A computational survey of elastic constant C12, minimum optical phonon frequency, elastic constant C33 and elastic constant C13 in crystals of space group P4/mmm

Using UPET 0.3.1 at the PET-MAD-S 1.6+D3(BJ) level, we have calculated the elastic constant C12, minimum optical phonon frequency, elastic constant C33 and elastic constant C13 of 10 crystals of space group P4/mmm. The results are collected in the table below.

| crystal | C12 (GPa) | min. optical phonon at Γ (cm⁻¹) | C33 (GPa) | C13 (GPa) |
|---|---|---|---|---|
| YAlN2 | 74.48 | -321.96 | 374.1 | 88 |
| Rb2MgZnF6 | 50.29 | 99.77 | 138.9 | 51 |
| SrCa2AsN | 27.62 | 58.88 | 136.8 | 18 |
| SrCa2SbN | 32.02 | 84.54 | 126.5 | 21 |
| Rb2BaZnF6 | 17.57 | -182.83 | 94.7 | 16 |
| RbN3 | 9.03 | 109.10 | 74.0 | 14 |
| Cs2CdCl2F2 | 30.43 | 46.19 | 38.8 | 8 |
| Rb5PF2 | 7.65 | 39.16 | 23.3 | 2 |
| Rb4SrSe2F2 | 18.79 | -47.37 | 18.1 | 5 |
| Na4SrSe2F2 | 19.59 | -26.19 | 12.1 | 2 |

A higher elastic constant C33 is, for the most part, accompanied by a higher elastic constant C13. One exception is SrCa2AsN relative to SrCa2SbN. The elastic constant C33 is 136.8 GPa for SrCa2AsN and 126.5 GPa for SrCa2SbN, but the elastic constant C13 of SrCa2AsN, 18 GPa, is lower than the 21 GPa of SrCa2SbN. Across the table, the elastic constant C33 spans from 12.1 GPa in Na4SrSe2F2 up to 374.1 GPa in YAlN2.

Where a phonon frequency in the table is negative, it is to be read as imaginary. An imaginary frequency implies that this form of the structure is not stable.